**A table of band gap, electron affinity and ionisation energy for films with (110) faces**

We calculated the band gap, electron affinity and ionisation energy of 7 films with (110) faces with PBEsol, using VASP, and collect the results here.

```
crystal	crystal structure	film	band gap (eV)	electron affinity (eV)	ionisation energy (eV)
MgF2(110)	rutile	6.5 Å	6.02	3.12	9.1
SiO2(110)	rutile	11.8 Å	3.89	4.11	8.0
ZnS(110)	zinc blende	17.1 Å	2.27	3.76	6.0
SiC(110)	zinc blende	10.8 Å, H-capped	1.68	3.40	5.1
SiGe(110)	zinc blende	3.9 Å, H-capped	2.09	2.87	5.0
Si(110)	diamond	9.6 Å, H-capped	0.93	3.74	4.7
Pb2TeSe(110)	Pmc2_1	15.9 Å	0.26	4.24	4.5
```

There is a tendency for the ionisation energy and the band gap to rise together, so a higher ionisation energy usually comes with a larger band gap. The trend does not hold for SiC(110) and SiGe(110). With 5.1 eV against 5.0 eV, SiC(110) has the higher ionisation energy, and still its band gap, at 1.68 eV, is smaller than that of SiGe(110), at 2.09 eV.